**The bulk modulus and volume per atom of elemental crystals**

What follows is a table of 16 elemental crystals. For each, the bulk modulus and volume per atom come from calculations with PBE, carried out in CP2K 2026.2.

| crystal | structure | bulk modulus (GPa) | volume per atom (Å³) |
|---|---|---|---|
| Bi | R-3m | 29.68 | 37.203 |
| Sn | diamond | 34.66 | 37.187 |
| Sn | P6_3/mmc | 34.65 | 37.153 |
| Te | Pm-3m | 49.50 | 33.209 |
| Y | fcc | 39.85 | 32.659 |
| Sb | R-3m | 33.07 | 32.251 |
| Sb | bcc | 58.76 | 27.782 |
| As | R-3m | 38.30 | 22.606 |
| Si | Cmcm | 77.04 | 21.946 |
| Ge | P4_32_12 | 51.73 | 21.899 |
| Ge | R-3 | 55.60 | 21.804 |
| Si | R-3 | 81.52 | 18.207 |
| S | Pm-3m | 84.03 | 17.165 |
| Pd | hcp | 169.14 | 15.536 |
| Ru | hcp | 314.78 | 13.878 |
| Fe | hcp | 295.21 | 10.257 |

The largest volume per atom belongs to Bi (37.203 Å³), while Fe has the smallest (10.257 Å³). As a rule of thumb, the bulk modulus runs against the volume per atom here. A crystal whose volume per atom is larger mostly has a bulk modulus that is lower. One exception is Sn (diamond). Its volume per atom of 37.187 Å³ is larger than the 32.251 Å³ of Sb (R-3m), but its bulk modulus, at 34.66 GPa, is higher than that of Sb (R-3m), at 33.07 GPa. The tendency does not hold for Te and As either. Here Te is the crystal with the larger volume per atom, 33.209 Å³ as opposed to 22.606 Å³, while its bulk modulus (49.50 GPa) is higher than that of As (38.30 GPa).